**Computed volume per atom and Fermi velocity across crystals with the half-Heusler structure that contain silicon**

We calculate volume per atom and Fermi velocity for 9 crystals with the half-Heusler structure that contain silicon with r2SCAN, using VASP 6.6.1, and list them below.

\begin{tabular}{lrr}
\hline
crystal & volume per atom (Å³) & mean Fermi velocity (×10⁵ m/s) \\
\hline
CdPtSi & 18.87 & 10.2 \\
GaAgSi & 18.39 & 9.4 \\
GaAuSi & 18.19 & 10.9 \\
TiMoSi & 17.62 & 2.3 \\
VWSi & 17.00 & 4.0 \\
VPtSi & 16.21 & 1.8 \\
GaCuSi & 15.75 & 9.1 \\
NiPdSi & 14.25 & 7.4 \\
VNiSi & 13.47 & 1.5 \\
\hline
\end{tabular}

- Of all entries, CdPtSi has the largest volume per atom, 18.87 Å³, and VNiSi the smallest, 13.47 Å³.
- Crystals with a larger volume per atom tend to have a higher Fermi velocity as well.
- Compare TiMoSi with GaCuSi: the volume per atom of TiMoSi is larger at 17.62 Å³ (against 15.75 Å³), but its Fermi velocity of 2.3 ×10⁵ m/s is lower than the 9.1 ×10⁵ m/s of GaCuSi.
- The mean volume per atom is 15.56 Å³ for the 3 crystals that contain vanadium and 17.18 Å³ for all others.
- Going down the group, the volume per atom does not change in one direction: GaCuSi 15.75 Å³, GaAgSi 18.39 Å³, GaAuSi 18.19 Å³.